## Films with (11-20) faces: ionisation energy and band gap

The table below lists the calculated ionisation energy and band gap of 7 films with (11-20) faces, obtained with AM05 in SIESTA 5.4.2. All geometries come from an earlier relaxation with PBE.

\begin{tabular}{lrrrr}
\hline
crystal & crystal structure & film & ionisation energy (eV) & band gap (eV) \\
\hline
Cd4SeS3(11-20) & P3m1 & 10.6 Å & 5.915 & 1.7 \\
Li3LaSeC(11-20) & P3m1 & 6.1 Å & 2.859 & 1.0 \\
AlGa2InAs4(11-20) & R3m & 6.2 Å & 4.976 & 0.4 \\
Al2InSb3(11-20) & P3m1 & 4.5 Å & 4.878 & 1.4 \\
MgCdSe2(11-20) & P3m1 & 4.3 Å & 6.190 & 2.8 \\
AlAuO2(11-20) & P6\_3/mmc & 5.9 Å & 5.461 & 1.2 \\
AlH3(11-20) & R-3c & 4.5 Å & 6.116 & 2.8 \\
\hline
\end{tabular}

Of all entries, MgCdSe2(11-20) shows the highest ionisation energy (6.190 eV), while Li3LaSeC(11-20) shows the lowest (2.859 eV). Ionisation energy and band gap tend to move together here, a higher ionisation energy mostly coming with a larger band gap. Against the tendency, AlGa2InAs4(11-20) combines a higher ionisation energy than Li3LaSeC(11-20) (4.976 eV against 2.859 eV) with a band gap that is smaller (0.4 eV against 1.0 eV).